This table gives calculated formation energy, density and mean nearest-neighbour distance for 9 crystals of space group P-3m1 that contain nickel. The calculations used r2SCAN+rVV10 and were run in the unnamed code.

| crystal | formation energy (eV/atom) | density (g/cm³) | mean nearest-neighbour distance (Å) |
|---|---|---|---|
| BaSrNi2S6 | -1.1563 | 4.312 | 2.461 |
| Al3Ni2 | -0.6303 | 4.900 | 2.417 |
| Al3CoNi2 | -0.5945 | 6.175 | 2.446 |
| Al3Ni2Rh | -0.7885 | 6.800 | 2.500 |
| NiPtO4 | -0.6630 | 8.280 | 1.958 |
| Ga2Ni9Ge | -0.2812 | 9.354 | 2.486 |
| GaNi9Ge2 | -0.2736 | 9.408 | 2.485 |
| Ni6Cu2PdSn3 | -0.1504 | 9.971 | 2.521 |
| NiAuSn2 | -0.2221 | 10.626 | 2.624 |

The highest formation energy belongs to Ni6Cu2PdSn3 (-0.1504 eV/atom), the lowest to BaSrNi2S6 (-1.1563 eV/atom). Across the table, the formation energy is usually higher where the density is higher. The tendency does not hold for Al3Ni2Rh and Al3Ni2: Al3Ni2Rh has the higher density of the two, 6.800 g/cm³ against 4.900 g/cm³, but its formation energy, -0.7885 eV/atom, is lower than that of Al3Ni2, -0.6303 eV/atom.